# Crystals that contain selenium: band gap and volume per atom from calculation

Using VASP, the band gap and volume per atom of the 15 crystals that contain selenium collected in this table were computed with r2SCAN+D4. Unlike the other columns, the mean atomic mass comes from the formula alone, not from the calculations.

```
crystal      structure  band gap (eV)  mean atomic mass (u)  volume per atom (Å³)
Bi2Te2Se          R-3m            0.6                 150.4                  33.3
Zn2Cd2Te3Se        R3m            1.0                 102.2                  29.9
Li2H2SeO5         P2_1            5.0                  17.5                  10.9
Al4Te2SeS         P3m1            1.3                  59.3                  27.4
Hg4Te3Se          P3m1            0.0                 158.0                  33.7
LuSe         rock salt            0.0                 127.0                  21.7
SiSeS             P2/m            0.9                  46.4                  20.1
In2SeS           P-6m2            1.0                  85.2                  28.3
ZnCdSe2            R3m            1.2                  83.9                  25.4
Cd6TeSe3S2        P3m1            0.4                  91.9                  28.4
Zn4Te3Se          P3m1            1.2                  90.4                  26.7
CsSeN             Amm2            0.0                  75.3                  27.8
Ga2Se2S3          C2/m            1.4                  56.2                  22.8
In2TeSe         P6_3mc            0.6                 109.1                  33.1
LiInSe2           R-3m            1.3                  69.9                  21.4
```

Across the table, the volume per atom ranges from 10.9 Å³ for Li2H2SeO5 to 33.7 Å³ for Hg4Te3Se. Moving to entries with a higher mean atomic mass, one usually finds that the volume per atom is larger as well. An exception is LuSe: its mean atomic mass (127.0 u) is higher than that of In2SeS (85.2 u), yet its volume per atom, 21.7 Å³, is smaller than that of In2SeS (28.3 Å³). On average, crystals that contain tellurium (7 of them) show a volume per atom of 30.4 Å³, and the others one of 22.3 Å³.